# C-axis Drude plasma energy and basal-plane product of resistivity and mean free path of crystals that contain silicon

Below you will find 6 crystals that contain silicon, together with their c-axis Drude plasma energy and basal-plane product of resistivity and mean free path. These numbers were calculated using VASP and PBE. Before these calculations, the crystal structures were relaxed with a different method, PBEsol. The mean atomic mass is included for comparison. It follows from the formula rather than from the calculations.

| crystal | structure | c-axis Drude plasma energy (eV) | basal-plane product of resistivity and mean free path (×10⁻¹⁶ Ω m²) | mean atomic mass (u) |
|---|---|---|---|---|
| VSi2 | I4/mmm | 4.301 | 10.69 | 35.70 |
| MoSi2 | I4/mmm | 2.713 | 59.88 | 50.71 |
| TaSiC2 | R3m | 3.873 | 16.96 | 58.26 |
| NiRuSiGe | P4mm | 4.096 | 11.35 | 65.12 |
| WSi2 | I4/mmm | 2.988 | 52.28 | 80.00 |
| IrRuSiGe | P4mm | 5.334 | 10.38 | 98.50 |

The highest c-axis Drude plasma energy in this table is that of IrRuSiGe, 5.334 eV, while the lowest is that of MoSi2, 2.713 eV. Sorting the table by c-axis Drude plasma energy puts the crystals in precisely the opposite order to sorting it by basal-plane product of resistivity and mean free path.